We calculated the Debye temperature, elastic constant C44 and phonon-limited resistivity at 300 K for 15 crystals that contain copper using PBEsol in the unnamed plane-wave code, and the results are gathered in the table.

```json
[
  {"crystal": "Cu3Pd3Sn2 (P-6m2)", "elastic Debye temperature (K)": 290, "C44 (GPa)": 51.1, "resistivity from phonons at 300 K (μΩ cm)": 14.4},
  {"crystal": "NbCu6Mo (P4/mmm)", "elastic Debye temperature (K)": 360, "C44 (GPa)": 119.9, "resistivity from phonons at 300 K (μΩ cm)": 36.6},
  {"crystal": "SrZnCuGe2 (I-4m2)", "elastic Debye temperature (K)": 331, "C44 (GPa)": 47.6, "resistivity from phonons at 300 K (μΩ cm)": 16.5},
  {"crystal": "Al3CuAg (P3m1)", "elastic Debye temperature (K)": 316, "C44 (GPa)": 28.3, "resistivity from phonons at 300 K (μΩ cm)": 12.0},
  {"crystal": "CuAgSn (half-Heusler)", "elastic Debye temperature (K)": 210, "C44 (GPa)": 24.8, "resistivity from phonons at 300 K (μΩ cm)": 5.8},
  {"crystal": "Cu5Ag (P4/mmm)", "elastic Debye temperature (K)": 330, "C44 (GPa)": 82.6, "resistivity from phonons at 300 K (μΩ cm)": 2.2},
  {"crystal": "ZrNi4Cu (F-43m)", "elastic Debye temperature (K)": 472, "C44 (GPa)": 105.6, "resistivity from phonons at 300 K (μΩ cm)": 14.9},
  {"crystal": "Al4CuIr5 (P4/mmm)", "elastic Debye temperature (K)": 423, "C44 (GPa)": 142.2, "resistivity from phonons at 300 K (μΩ cm)": 7.3},
  {"crystal": "Cu5Pt3 (R-3m)", "elastic Debye temperature (K)": 317, "C44 (GPa)": 62.2, "resistivity from phonons at 300 K (μΩ cm)": 8.2},
  {"crystal": "NbAlCuAg (P4mm)", "elastic Debye temperature (K)": 386, "C44 (GPa)": 103.5, "resistivity from phonons at 300 K (μΩ cm)": 10.4},
  {"crystal": "Nb4Cu3 (P6/mmm)", "elastic Debye temperature (K)": 392, "C44 (GPa)": 71.2, "resistivity from phonons at 300 K (μΩ cm)": 41.9},
  {"crystal": "Al3NiCu (P3m1)", "elastic Debye temperature (K)": 583, "C44 (GPa)": 87.0, "resistivity from phonons at 300 K (μΩ cm)": 4.9},
  {"crystal": "Ta3Cu2 (I4/mmm)", "elastic Debye temperature (K)": 300, "C44 (GPa)": 81.6, "resistivity from phonons at 300 K (μΩ cm)": 21.1},
  {"crystal": "Li3Cu (Cu3Au type)", "elastic Debye temperature (K)": 311, "C44 (GPa)": 21.0, "resistivity from phonons at 300 K (μΩ cm)": 13.9},
  {"crystal": "In2Ni3Cu (P-6m2)", "elastic Debye temperature (K)": 345, "C44 (GPa)": 45.1, "resistivity from phonons at 300 K (μΩ cm)": 11.9}
]
```

In this table the Debye temperature and the phonon-limited resistivity at 300 K show no clear relation to each other. The Debye temperature barely separates NbAlCuAg from Nb4Cu3, 386 K against 392 K, while the phonon-limited resistivity at 300 K does: 10.4 μΩ cm for NbAlCuAg and 41.9 μΩ cm for Nb4Cu3. Averaged over the 3 crystals that contain niobium, the phonon-limited resistivity at 300 K is 29.6 μΩ cm, compared with 11.1 μΩ cm for the rest. The highest phonon-limited resistivity at 300 K in the table belongs to Nb4Cu3, at 41.9 μΩ cm. At the other end, Cu5Ag has the lowest phonon-limited resistivity at 300 K, at 2.2 μΩ cm.